**Change in volume per atom and distance to the site's neighbours of point defects in crystals that contain oxygen**

Listed are 9 point defects in crystals that contain oxygen with their change in volume per atom and distance to the site's neighbours, as calculated with rigid-ion Morse in LAMMPS 22 Jul 2025.

| crystal | crystal structure | defect | change in volume (%) | mean distance to neighbours (Å) |
|---|---|---|---|---|
| MgZn3O4 | I-42m | Ni-doped, cell of 32 atoms | 0.12 | 1.9758 |
| ZnSiO3 | R-3 | 12.5% Sn | 3.31 | 1.9952 |
| Ba2ZrO4 | I4/mmm | Sr-doped, cell of 35 atoms | -0.70 | 2.8693 |
| Li2SiO3 | Cmc2_1 | Ge-doped, cell of 36 atoms | 1.71 | 1.7068 |
| SrO | rock salt | Ca-doped, cell of 32 atoms | -1.32 | 2.4829 |
| BaTiO3 | Cmm2 | Zr-doped, +3% biaxial strain in the (110) plane, cell of 30 atoms | 1.14 | 2.1100 |
| SiO2 | P1 | Ge-doped, cell of 24 atoms | 2.90 | 1.7129 |
| MgZnO2 | R3m | Mn-doped, cell of 28 atoms | 1.28 | 2.0743 |
| SiGeO4 | Cmmm | Ti-doped, cell of 24 atoms | 1.40 | 1.9285 |

A larger distance to the site's neighbours tends to go with a smaller change in volume per atom. Although the distance to the site's neighbours of ZnSiO3 with 12.5% Sn is larger than that of Ge-doped Li2SiO3 (1.9952 Å against 1.7068 Å), its change in volume per atom is larger (3.31 % against 1.71 %). The comparison of Mn-doped MgZnO2 with Ni-doped MgZn3O4 also runs counter to the tendency. The distance to the site's neighbours of Mn-doped MgZnO2 is larger (2.0743 Å against 1.9758 Å), while its change in volume per atom (1.28 %) is larger than that of Ni-doped MgZn3O4 (0.12 %). The distance to the site's neighbours of Ni-doped MgZn3O4 (1.9758 Å) is close to that of ZnSiO3 with 12.5% Sn (1.9952 Å), while the change in volume per atom is 0.12 % and 3.31 % respectively. Crystals that contain silicon, 4 in number, average a change in volume per atom of 2.33 %, the others 0.10 %. ZnSiO3 with 12.5% Sn has the largest change in volume per atom in the table, at 3.31 %, and Ca-doped SrO the smallest, at -1.32 %.